**Crystals that contain aluminium: formation energies**

Here we have 9 crystals that contain aluminium, and the table gives their formation energies as we calculate them with PBEsol in SIESTA 5.4.2. One column is not a calculated result: the mean atomic mass, which we read off the formula.

| crystal | mean atomic mass (u) | formation energy (eV/atom) |
|---|---|---|
| AlGaPN (Pmc2_1) | 35.42 | -0.66 |
| AlGaIn4As6 (Cm) | 83.79 | -0.25 |
| AlW2Mo2S8 (Imm2) | 64.85 | -1.01 |
| Sc3AlN4 (P2_1/m) | 27.23 | -2.09 |
| Al8Si3C3 (Cm) | 24.01 | 0.13 |
| Al2InP2N (Pm) | 40.79 | -0.48 |
| AlGaSbP3 (Imm2) | 51.90 | -0.05 |
| GaAlN2 (Ima2) | 31.18 | -1.18 |
| Al3Ga2SbAs4 (R3m) | 64.18 | -0.34 |

The formation energy runs from -2.09 eV/atom for Sc3AlN4 up to 0.13 eV/atom for Al8Si3C3. Mean atomic mass goes up and down with no clear relation to formation energy in these crystals. Among these crystals, 4 contain nitrogen. Their formation energy averages -1.10 eV/atom, compared with -0.30 eV/atom for the others.